The values in the table below are the volume per atom and density of 12 crystals that contain boron, calculated with PBE using VASP. Unlike the other columns, the mean atomic mass was not calculated but simply taken from the formula.

| crystal | volume per atom (Å³) | density (g/cm³) | mean atomic mass (u) |
|---|---|---|---|
| SrB (rock salt) | 26.48 | 3.09 | 49.2 |
| Al4BSbP2 (Pmn2_1) | 20.93 | 3.00 | 37.8 |
| Zr4B (Pm-3m) | 20.76 | 6.01 | 75.1 |
| W3B (ReO3 type) | 18.01 | 12.96 | 140.6 |
| InSi2B3 (P-3m1) | 15.29 | 3.68 | 33.9 |
| HfBF (P-6m2) | 14.78 | 7.80 | 69.4 |
| WSi4B (P4/m) | 14.37 | 5.91 | 51.2 |
| ZrTi2B3 (P4/mmm) | 14.09 | 4.31 | 36.6 |
| Si3B4 (P-6) | 13.83 | 2.19 | 18.2 |
| Sc2B5F (P4/mmm) | 11.78 | 2.87 | 20.4 |
| BN (Pm-3n) | 7.30 | 2.82 | 12.4 |
| BN (Aem2) | 5.95 | 3.46 | 12.4 |

Of all the crystals in the table, SrB has the largest volume per atom, at 26.48 Å³, while BN (Aem2) has the smallest, at 5.95 Å³. The volume per atom and the mean atomic mass broadly go together here, so that a larger volume per atom usually comes with a higher mean atomic mass. SrB and W3B go against the trend. With a volume per atom of 26.48 Å³, SrB lies above W3B at 18.01 Å³, while its mean atomic mass is lower, at 49.2 u against 140.6 u.